### Single layers: calculated electron affinity, band gap and ionisation energy

The following table summarises the electron affinity, band gap and ionisation energy obtained so far for 7 single layers. Every value comes from a calculation with optB86b-vdW, run in VASP. The geometries entering these calculations come from an earlier relaxation with r2SCAN+rVV10.

| crystal | electron affinity (eV) | band gap (eV) | ionisation energy (eV) |
|---|---|---|---|
| GeSnS3 | 3.8 | 1.981 | 5.79 |
| Ag2WSe4 | 4.1 | 1.131 | 5.19 |
| PbBi2Te4 | 4.5 | 1.032 | 5.53 |
| Sn2TeSe | 3.5 | 0.963 | 4.42 |
| GeBiSbTe4 | 4.3 | 0.875 | 5.15 |
| SnBiSbTe4 | 4.4 | 0.702 | 5.10 |
| Sn3Se3S | 4.7 | 0.293 | 5.00 |

In most cases, the crystals whose ionisation energy is higher are also those whose band gap is larger. This tendency does not hold everywhere. SnBiSbTe4 has a higher ionisation energy than Sn2TeSe (5.10 eV against 4.42 eV), yet its band gap of 0.702 eV is smaller than the 0.963 eV of Sn2TeSe. Taking the mean ionisation energy separately, we obtain 4.87 eV for the 3 crystals that contain selenium and 5.39 eV for all others.